## Densities of states near the Fermi level: results for crystals of space group Pnma that contain silicon

We ran WC calculations in FLEUR MaX-R8.1 for 7 crystals of space group Pnma that contain silicon. The table shows the resulting densities of states near the Fermi level. The structures were relaxed beforehand with PBEsol. Unlike the other columns, the mean atomic mass follows directly from the formula.

```
crystal	DOS within 0.2 eV of the Fermi level (states/eV per atom)	mean atomic mass (u)
NiSi	0.244	43.4
PdSi	0.238	67.3
TiSi	0.298	38.0
IrSi	0.370	110.2
PtSi	0.232	111.6
ZrSi	0.255	59.7
LaSi	0.902	83.5
```

Of all crystals here, LaSi has the highest density of states near the Fermi level (0.902 states/eV per atom) and PtSi the lowest density of states near the Fermi level (0.232 states/eV per atom). Sorted by density of states near the Fermi level, the crystals show no clear pattern in mean atomic mass. Down the group, the density of states near the Fermi level falls at each step: NiSi 0.244 states/eV per atom, PdSi 0.238 states/eV per atom, PtSi 0.232 states/eV per atom.